# Films with (11-20) faces that contain copper: work function and surface energy

Listed below are 11 films with (11-20) faces that contain copper together with their work function and surface energy. The values come from PBEsol calculations performed in Quantum ESPRESSO.

<table>
<tr><th>crystal</th><th>crystal structure</th><th>film</th><th>work function (eV)</th><th>surface energy (J/m²)</th></tr>
<tr><td>SrMgCuSb2(11-20)</td><td>P3m1</td><td>4.4 Å</td><td>4.03</td><td>0.56</td></tr>
<tr><td>Co2Cu(11-20)</td><td>CdI2 type</td><td>6.2 Å</td><td>4.53</td><td>2.58</td></tr>
<tr><td>Ga2CuSiN4(11-20)</td><td>P-6m2</td><td>4.8 Å</td><td>5.25</td><td>1.89</td></tr>
<tr><td>CoCuSi4(11-20)</td><td>R-3m</td><td>3.8 Å</td><td>4.61</td><td>1.44</td></tr>
<tr><td>CuAg(11-20)</td><td>P3m1</td><td>6.9 Å</td><td>4.39</td><td>1.26</td></tr>
<tr><td>CuIr(11-20)</td><td>WC type</td><td>8.0 Å</td><td>4.70</td><td>2.54</td></tr>
<tr><td>Cu3Au(11-20)</td><td>R-3m</td><td>8.1 Å</td><td>4.78</td><td>1.44</td></tr>
<tr><td>CoCuSn2(11-20)</td><td>P-3m1</td><td>7.9 Å</td><td>4.50</td><td>1.35</td></tr>
<tr><td>Nb2CoCuSn2(11-20)</td><td>P3m1</td><td>6.5 Å</td><td>4.51</td><td>1.74</td></tr>
<tr><td>AlNiCu2(11-20)</td><td>R-3m</td><td>6.5 Å</td><td>4.53</td><td>1.61</td></tr>
<tr><td>CdCuSe2(11-20)</td><td>R3m</td><td>6.0 Å</td><td>5.50</td><td>0.43</td></tr>
</table>

Comparing the work function with the surface energy across the table reveals no consistent pattern.